The table below lists the volume per atom and formation energy of 12 crystals of space group R3. I calculate all values with PBEsol in GPAW.

```
crystal        volume per atom (Å³)  formation energy (eV/atom)
Os4GeSn3                      16.51                        0.35
Ru4GeSn3                      16.18                       −0.11
Ir4SiGe3                      14.10                       −0.30
Na2WGeSe6                     24.96                       −0.43
Sr3Ga3SiGe2H3                 18.58                       −0.50
Ru4Si3Ge                      13.23                       −0.58
Co8Si7Ge                      10.80                       −0.65
CsKPbH6O6                     11.74                       −1.23
TiCo2SnO6                     10.58                       −1.64
Al2RuBiO6                     10.49                       −1.89
MgZnSn2O6                     11.35                       −1.89
MgZnSi2O6                      8.99                       −2.51
```

I see a tendency for the formation energy to be higher in crystals whose volume per atom is larger. Compare Na2WGeSe6 with Os4GeSn3. The volume per atom is 24.96 Å³ for Na2WGeSe6 and 16.51 Å³ for Os4GeSn3. The formation energy is −0.43 eV/atom and 0.35 eV/atom. So Na2WGeSe6 has the larger volume per atom and yet the lower formation energy. Another exception comes from Sr3Ga3SiGe2H3 and Ru4GeSn3. The volume per atom of Sr3Ga3SiGe2H3 is larger, at 18.58 Å³ compared with 16.18 Å³ for Ru4GeSn3, but Sr3Ga3SiGe2H3 still shows a formation energy of −0.50 eV/atom, which is lower than the −0.11 eV/atom of Ru4GeSn3.